**Crystals of space group P-31m: Young's modulus and volume per atom**

Each row gives the calculated Young's modulus and volume per atom of one of 12 crystals of space group P-31m (PBEsol, the unnamed code).

```
crystal     Young's modulus (GPa)  volume per atom (Å³)
Mn2FeAs6C6                   15.2                19.471
MgNi5Te6                     81.8                18.854
CaIr2O6                     109.5                12.674
CaRu2O6                     113.9                12.379
SrSb2O6                     122.1                14.516
ThZr2O6                     182.2                14.064
Ni2Cu7                      183.4                11.045
Mn2ZnO6                     188.5                 9.492
ZrGe2O6                     301.0                10.471
Co7Ni2                      307.4                10.397
Ta2C                        387.6                13.588
W2C                         470.1                12.331
```

Of all entries, Mn2FeAs6C6 has the largest volume per atom, at 19.471 Å³, while Mn2ZnO6 has the smallest, at 9.492 Å³. Where the volume per atom is larger, the Young's modulus tends to be lower. Compare Ta2C and Ni2Cu7: the volume per atom is 13.588 Å³ against 11.045 Å³, so larger for Ta2C, but the Young's modulus of Ta2C, 387.6 GPa, is higher than the 183.4 GPa of Ni2Cu7. W2C and Mn2ZnO6 likewise run against the trend, since the volume per atom of W2C is larger, 12.331 Å³ compared with 9.492 Å³, while its Young's modulus is higher, 470.1 GPa compared with 188.5 GPa.